### Calculated gap between filled and empty levels and maximum atomic spin moment for iridium-doped crystals

The table below lists the calculated gap between filled and empty levels and maximum atomic spin moment of 10 iridium-doped crystals. All values were obtained with r2SCAN in VASP 6.6.1.

```
crystal    crystal structure                      defect  gap between filled and empty levels (eV)  max. spin moment of an atom (μB)
LiLa2FeO6                R-3  Ir-doped, cell of 40 atoms                                     0.000                             2.501
ZnS                 wurtzite  Ir-doped, cell of 36 atoms                                     1.043                             1.761
LiNbO3                   R3c  Ir-doped, cell of 40 atoms                                     0.000                             1.125
LuYTa2O8                  C2  Ir-doped, cell of 24 atoms                                     0.339                             1.125
PbTiO3                  P4mm  Ir-doped, cell of 40 atoms                                     0.000                             0.741
SrTiO3      cubic perovskite  Ir-doped, cell of 40 atoms                                     0.000                             0.625
Hf3N4                  I-43d  Ir-doped, cell of 28 atoms                                     0.035                             0.485
SnS2                   Fd-3m  Ir-doped, cell of 24 atoms                                     0.017                             0.383
Si                      Cmcm  Ir-doped, cell of 60 atoms                                     0.191                             0.206
RuSi                   P2_13  Ir-doped, cell of 32 atoms                                     0.000                             0.132
```

Within this set, maximum atomic spin moment and gap between filled and empty levels vary without an evident link.